### Results for crystals that contain lanthanum: Poisson's ratio and density

The table below lists the Poisson's ratio and density of 12 crystals that contain lanthanum, calculated with PET-OMat-S in UPET.

| crystal | structure | Poisson's ratio | density (g/cm³) |
|---|---|---|---|
| LaY | R-3m | 0.216 | 5.487 |
| La5Sn3 | P6_3/mcm | 0.273 | 6.355 |
| NaLaSbI | P4/mmm | 0.285 | 4.841 |
| LaVN2 | P4/mmm | 0.289 | 6.356 |
| LaFe3Si2 | P6/mmm | 0.290 | 6.777 |
| La2ScTiO6 | Pm | 0.299 | 4.886 |
| AcLa | P4/mmm | 0.312 | 7.422 |
| LaLuAl2O6 | P-3m1 | 0.317 | 6.147 |
| LaAlGaAu3 | P2/m | 0.337 | 11.291 |
| La2CuAu | P4/mmm | 0.344 | 8.637 |
| La2ZnPd | P4/mmm | 0.398 | 7.207 |
| LaYRh2As2 | Pmm2 | 0.405 | 7.573 |

On the whole, the density tends to rise with the Poisson's ratio. The tendency does not hold for La2ScTiO6 and La5Sn3. The Poisson's ratio is 0.299 for La2ScTiO6 and 0.273 for La5Sn3, while the density is 4.886 g/cm³ and 6.355 g/cm³ respectively, so the density of La2ScTiO6 is lower.